## Results for crystals that contain nitrogen: band gaps

For 8 crystals that contain nitrogen, the band gaps given here were obtained from calculations with r2SCAN+D3(BJ), performed in VASP. The crystal structures used in these calculations had previously been relaxed with r2SCAN. The mean atomic mass follows from the formula of each compound and is included for reference, not as a calculated result.

```
crystal      structure  mean atomic mass (u)  band gap (eV)
In4SbN3           Pmm2                  77.9           0.00
In4AsN3           Pmm2                  72.0           0.00
In4PN3            Pmm2                  66.5           0.00
Sn3N4            Fd-3m                  58.9           0.93
AlGaIn4N6           Cm                  53.3           1.01
SrCaN             P2/c                  47.2           0.00
InH3NF3           Aem2                  23.6           5.08
AlN        zinc blende                  20.5           3.94
```

The mean atomic mass and the band gap vary largely in opposite directions: a higher mean atomic mass usually coincides with a smaller band gap. A counterexample is provided by Sn3N4 and SrCaN. With a mean atomic mass of 58.9 u, Sn3N4 exceeds the 47.2 u of SrCaN in this respect, yet its band gap is larger: 0.93 eV, as opposed to 0.00 eV for SrCaN.